This table covers 16 crystals of three elements. For each crystal it gives effective hole mass, volume per atom and minimum direct gap. The values come from PBEsol+D3 calculations run in GPAW.

| crystal | structure | hole mass (mₑ) | volume per atom (Å³) | minimum direct gap (eV) |
|---|---|---|---|---|
| CsSrCl3 | cubic perovskite | 1.97 | 34.594 | 5.217 |
| Al5GaN6 | P3m1 | 0.77 | 10.651 | 3.393 |
| Al2CdS4 | spinel | 0.62 | 18.802 | 2.499 |
| Ga2CdS4 | spinel | 0.65 | 19.493 | 1.748 |
| AlGa3P4 | P3m1 | 0.28 | 20.311 | 1.470 |
| Al2HgS4 | spinel | 0.29 | 18.980 | 1.464 |
| Ga4SeS3 | P3m1 | 0.32 | 21.686 | 1.337 |
| Ga2PBr | R3m | 0.48 | 25.189 | 1.318 |
| Ga2SeS | P6_3mc | 0.29 | 22.385 | 1.147 |
| CdGeO3 | R-3c | 1.91 | 10.324 | 1.132 |
| CsNa2P | Heusler | 0.29 | 26.061 | 1.051 |
| GaInS2 | P-3m1 | 0.29 | 23.007 | 1.000 |
| GaInS2 | R3m | 0.27 | 22.730 | 0.915 |
| AlInAs2 | P-4m2 | 0.13 | 24.894 | 0.765 |
| CsNa2As | Heusler | 0.20 | 27.701 | 0.654 |
| Al4Sb3As | Amm2 | 0.19 | 27.101 | 0.500 |

As a rule, the minimum direct gap is larger in crystals whose effective hole mass is larger. Compare CdGeO3 with AlGa3P4. The effective hole mass is 1.91 mₑ for CdGeO3 and 0.28 mₑ for AlGa3P4, so it is larger for CdGeO3. The minimum direct gap is 1.132 eV for CdGeO3 and 1.470 eV for AlGa3P4, which is smaller for CdGeO3. The effective hole mass ranges from 0.13 mₑ for AlInAs2 to 1.97 mₑ for CsSrCl3.